This table gives the bulk modulus, elastic constant C11 and transverse speed of sound of 16 crystals of space group R-3m. The values are results of calculations with PET-OMat-S+D3(BJ) in UPET.

| crystal | bulk modulus (GPa) | C11 (GPa) | transverse speed of sound (km/s) |
|---|---|---|---|
| Sc4C3 | 121 | 172 | 3.4 |
| MgZrN2 | 186 | 431 | 5.0 |
| GaInCu2O4 | 137 | 178 | 2.4 |
| Sc2Al2InN5 | 210 | 426 | 5.3 |
| ZnSiN2 | 258 | 513 | 4.0 |
| P2Se3 | 37 | 96 | 2.1 |
| SiGe5N8 | 227 | 515 | 5.5 |
| Hf3Si3N8 | 232 | 343 | 3.1 |
| CsPt2Te3 | 24 | 66 | 1.3 |
| BP | 162 | 390 | 7.2 |
| Cs2BrCl | 12 | 20 | 1.3 |
| BaTa2Nb2O11 | 85 | 154 | 2.6 |
| Y2In3N5 | 165 | 315 | 3.5 |
| BaNb2P2O11 | 80 | 186 | 3.6 |
| Y2Sc3N5 | 182 | 363 | 5.2 |
| MgGeN2 | 179 | 439 | 5.3 |

The 8 crystals that contain nitrogen have a mean transverse speed of sound of 4.6 km/s. For the others, the mean is 3.0 km/s. On the whole, the transverse speed of sound is higher where the elastic constant C11 is higher. This is a tendency, not a law. ZnSiN2 is an exception. Its elastic constant C11 is higher than that of BP (513 GPa against 390 GPa). Yet its transverse speed of sound, 4.0 km/s, is lower than that of BP, 7.2 km/s.